The table lists maximum zone-centre phonon frequency without LO shift, density and volume per atom for 8 crystals of space group I4mm that contain sulfur, calculated with PET-MAD-S 1.6 in UPET. Whether every one of these crystals can be made is not shown by such calculations. Some exist only on paper.

```json
[
  {"crystal": "ZrMoS5", "max. phonon at Γ, no LO shift (cm⁻¹)": 489.5, "density (g/cm³)": 2.345, "volume per atom (Å³)": 35.150},
  {"crystal": "VMoS5", "max. phonon at Γ, no LO shift (cm⁻¹)": 465.2, "density (g/cm³)": 2.418, "volume per atom (Å³)": 30.131},
  {"crystal": "LaYCuS4", "max. phonon at Γ, no LO shift (cm⁻¹)": 396.2, "density (g/cm³)": 4.902, "volume per atom (Å³)": 20.305},
  {"crystal": "Zn5TeSe2S2", "max. phonon at Γ, no LO shift (cm⁻¹)": 331.4, "density (g/cm³)": 5.619, "volume per atom (Å³)": 19.996},
  {"crystal": "GeSn4Te3S2", "max. phonon at Γ, no LO shift (cm⁻¹)": 228.4, "density (g/cm³)": 5.712, "volume per atom (Å³)": 28.911},
  {"crystal": "Sn4PbTe3S2", "max. phonon at Γ, no LO shift (cm⁻¹)": 233.8, "density (g/cm³)": 6.119, "volume per atom (Å³)": 30.637},
  {"crystal": "SnPb4SeS4", "max. phonon at Γ, no LO shift (cm⁻¹)": 235.1, "density (g/cm³)": 7.082, "volume per atom (Å³)": 27.074},
  {"crystal": "BePb4Se4S", "max. phonon at Γ, no LO shift (cm⁻¹)": 615.5, "density (g/cm³)": 7.089, "volume per atom (Å³)": 27.777}
]
```

No clear link between the maximum zone-centre phonon frequency without LO shift and the density appears here. Values of maximum zone-centre phonon frequency without LO shift run from 228.4 cm⁻¹ (GeSn4Te3S2) up to 615.5 cm⁻¹ (BePb4Se4S).